Crystals of space group Pmm2 that contain hafnium: maximum zone-centre phonon frequency without LO shift and volume per atom

The table lists the maximum zone-centre phonon frequency without LO shift and volume per atom of 20 crystals of space group Pmm2 that contain hafnium, calculated with PET-OMat-S in UPET.

| crystal | max. phonon at Γ, no LO shift (cm⁻¹) | volume per atom (Å³) |
|---|---|---|
| HfSnPb2S6 | 390.38 | 27.358 |
| LaZrHf2 | 133.78 | 25.403 |
| ZrHf3 | 141.99 | 22.643 |
| YHfNbAl | 267.35 | 21.692 |
| HfTiCuSb3 | 221.61 | 20.863 |
| ZrHfSi2 | 385.42 | 18.276 |
| ZrHf3Si4 | 346.23 | 17.914 |
| ZrHf2TiSi4 | 359.42 | 17.221 |
| Hf4Ta3VSi8 | 385.68 | 16.672 |
| HfTa3Si4 | 387.06 | 16.550 |
| Hf2Ti3W3Si8 | 410.53 | 15.700 |
| HfNiSi2 | 471.48 | 14.943 |
| HfSi5Ge2C4 | 720.46 | 14.456 |
| KHf2BiO6 | 736.44 | 14.348 |
| Hf2TiVO8 | 679.43 | 12.910 |
| HfW2SiO10 | 961.60 | 12.899 |
| HfNb7C2N6 | 643.45 | 11.243 |
| ZrHf2MoO8 | 652.95 | 11.044 |
| HfW3C2N2 | 706.14 | 10.983 |
| Hf2NbVO8 | 686.20 | 10.887 |

Crystals with a larger volume per atom tend to have a lower maximum zone-centre phonon frequency without LO shift. Compared with ZrHf3Si4, HfSnPb2S6 has a larger volume per atom (27.358 Å³ against 17.914 Å³), while its maximum zone-centre phonon frequency without LO shift is higher (390.38 cm⁻¹ against 346.23 cm⁻¹). A further deviation occurs for HfSi5Ge2C4 and HfNb7C2N6. With volume per atom values of 14.456 Å³ and 11.243 Å³, HfSi5Ge2C4 has the larger volume per atom, yet its maximum zone-centre phonon frequency without LO shift (720.46 cm⁻¹) is higher than that of HfNb7C2N6 (643.45 cm⁻¹). Among the listed crystals, volume per atom is largest for HfSnPb2S6 (27.358 Å³) and smallest for Hf2NbVO8 (10.887 Å³).